For 10 films that contain aluminium, we calculated the density of states near the Fermi level and maximum atomic spin moment with LDA, using SIESTA 5.4.2, and gathered the results in the table. Before these calculations, the structures had been relaxed with PBEsol.

```
crystal           crystal structure                     film  DOS within 0.2 eV of the Fermi level (states/eV per atom)  max. spin moment of an atom (μB)
AlCo(11-20)                 WC type                    5.4 Å                                                        1.0                               0.9
AlFe3(110)                    Fm-3m                    4.0 Å                                                        0.9                               2.3
VAl3(100)                    I4/mmm                    3.7 Å                                                        0.9                               1.3
AlCo2Cu2(110)                  Imm2                    6.2 Å                                                        0.9                               1.5
Mn2ZnAl(110)                 P4/mmm                    5.7 Å                                                        0.8                               3.1
Al2CoAg(110)                 P4/mmm                    6.0 Å                                                        0.8                               0.2
TiTaAl3Co(010)                 Amm2                    3.8 Å                                                        0.8                               0.0
MnAlGe(001)                  P4/nmm                   11.7 Å                                                        0.7                               2.0
Al2CoCu(110)                 P4/mmm                    8.1 Å                                                        0.6                               0.0
Mn2Al3B10(10-11)                  –  10 Å, Mn at the surface                                                        0.3                               3.0
```

Among the 5 crystals that contain cobalt, the mean maximum atomic spin moment is 0.5 μB. The remaining crystals average 2.3 μB. Whatever the density of states near the Fermi level, the maximum atomic spin moment seems to go its own way in this table.